I calculated the maximum atomic spin moments of 18 crystals of three elements with PBEsol, using Quantum ESPRESSO, and put the results in the table below. All geometries had been relaxed with PBE before I ran these calculations. The average atomic mass is fixed by the formula, so it doesn't depend on the calculations.

| crystal | structure | mean atomic mass (u) | max. spin moment of an atom (μB) |
|---|---|---|---|
| YCoPb5 | P4/mmm | 169 | 1.058 |
| MgMnTe2 | R3m | 84 | 4.333 |
| Ni9PtRu2 | P4/mmm | 77 | 1.028 |
| CoNiRu | P3m1 | 73 | 1.654 |
| Co3Ni3Ru2 | P4mm | 69 | 1.686 |
| Fe3Co2Ni7 | Pmmm | 58 | 2.827 |
| TiBrCl | P4/nmm | 54 | 1.622 |
| AlFe2Co3 | P-3m1 | 53 | 2.800 |
| CoAgO2 | P4/mmm | 50 | 2.562 |
| TiTaO4 | Pmn2_1 | 49 | 0.289 |
| Fe2Co2N | P4/mmm | 49 | 2.213 |
| CrRuN2 | P3m1 | 45 | 1.542 |
| Cr2FeS4 | spinel | 41 | 3.030 |
| Na4IrO4 | I4/m | 39 | 1.169 |
| MgRuO3 | C2/c | 35 | 1.220 |
| NbVO4 | Cmmm | 35 | 1.290 |
| TiNbO4 | I-4m2 | 34 | 0.350 |
| TiCo3O6 | R3 | 32 | 2.314 |

As far as I can tell, the mean atomic mass doesn't follow the maximum atomic spin moment here, in either direction.